This table gathers calculated density of states near the Fermi level and work function for 8 films with (001) faces. The calculations were done in VASP with LDA. Before these calculations, the structures were relaxed with a different method, PBEsol.

<table>
<tr><th>crystal</th><th>crystal structure</th><th>film</th><th>DOS within 0.2 eV of the Fermi level (states/eV per atom)</th><th>work function (eV)</th></tr>
<tr><td>Al2GaAs3(001)</td><td>Immm</td><td>22.4 Å</td><td>0.476</td><td>4.89</td></tr>
<tr><td>TiSi(001)</td><td>–</td><td>10 Å, Si at the surface</td><td>0.864</td><td>4.30</td></tr>
<tr><td>NiPdSiGe(001)</td><td>P2_1/m</td><td>6.0 Å</td><td>0.530</td><td>4.73</td></tr>
<tr><td>TaW6(001)</td><td>C2/m</td><td>21.1 Å</td><td>0.512</td><td>4.36</td></tr>
<tr><td>Rh3Ru2(001)</td><td>–</td><td>9 Å, Ru at the surface</td><td>1.487</td><td>5.45</td></tr>
<tr><td>Al3Fe2(001)</td><td>I4/mmm</td><td>14.2 Å</td><td>0.808</td><td>3.39</td></tr>
<tr><td>Nb2W(001)</td><td>–</td><td>10 Å, Nb at the surface</td><td>1.324</td><td>4.10</td></tr>
<tr><td>TiSiGe(001)</td><td>C2/c</td><td>8.6 Å</td><td>0.821</td><td>4.09</td></tr>
</table>

Of the crystals in the table, Rh3Ru2(001) has the largest work function, at 5.45 eV, and Al3Fe2(001) has the smallest work function, at 3.39 eV. The work function does not follow the density of states near the Fermi level in any obvious direction for this set.